Calculations with PET-OMat-S+D3(BJ) in UPET 0.3.1 have given us the maximum shift of a host atom and defect formation energy of 9 point defects in crystals that contain bismuth, which are set out in the table below.

```
crystal	crystal structure	defect	max. shift of a host atom (Å)	defect formation energy (eV)
Y4Bi3Sb	Pm-3m	Bi-on-Sb antisite, cell of 32 atoms	0.03	0.515
BiSb3Te5Se	Cm	Li interstitial, cell of 31 atoms	0.12	-1.095
AlInBiSb	R3m	Al-on-Sb antisite, cell of 28 atoms	0.18	1.708
Sc3BiO6	R3	Sc-on-Bi antisite, cell of 40 atoms	0.28	-5.578
MnBi2Te4	–	Bi-on-Mn antisite, sheet, cell of 28 atoms	0.31	0.437
CdBiBrO2	P2_1/m	Cd interstitial, cell of 31 atoms	0.63	1.827
Bi2SeO5	Aem2	Xe interstitial, cell of 33 atoms	0.78	3.435
Bi4Se3	R-3m	C interstitial, cell of 29 atoms	0.97	3.761
BiSbTe2	P3m1	Sb interstitial, cell of 37 atoms	2.44	1.721
```

Among these crystals, the Sb interstitial in BiSbTe2 has the largest maximum shift of a host atom, at 2.44 Å, while the Bi-on-Sb antisite in Y4Bi3Sb has the smallest, at 0.03 Å. Looking across the table, the maximum shift of a host atom and the defect formation energy mostly move together, so that a larger maximum shift of a host atom usually comes with a higher defect formation energy. The comparison between the Sc-on-Bi antisite in Sc3BiO6 and the Bi-on-Sb antisite in Y4Bi3Sb runs the other way. Although the maximum shift of a host atom of the Sc-on-Bi antisite in Sc3BiO6 is larger, at 0.28 Å against 0.03 Å, its defect formation energy is lower, at -5.578 eV against 0.515 eV. A further exception appears in the comparison of the Bi-on-Mn antisite in MnBi2Te4 with the Al-on-Sb antisite in AlInBiSb, where the larger maximum shift of a host atom belongs to the Bi-on-Mn antisite in MnBi2Te4 (0.31 Å as opposed to 0.18 Å) even though the defect formation energy of the Bi-on-Mn antisite in MnBi2Te4, 0.437 eV, is lower than that of the Al-on-Sb antisite in AlInBiSb, 1.708 eV. The defects are taken to be neutral, and the energies quoted assume that atoms are exchanged with the pure elements.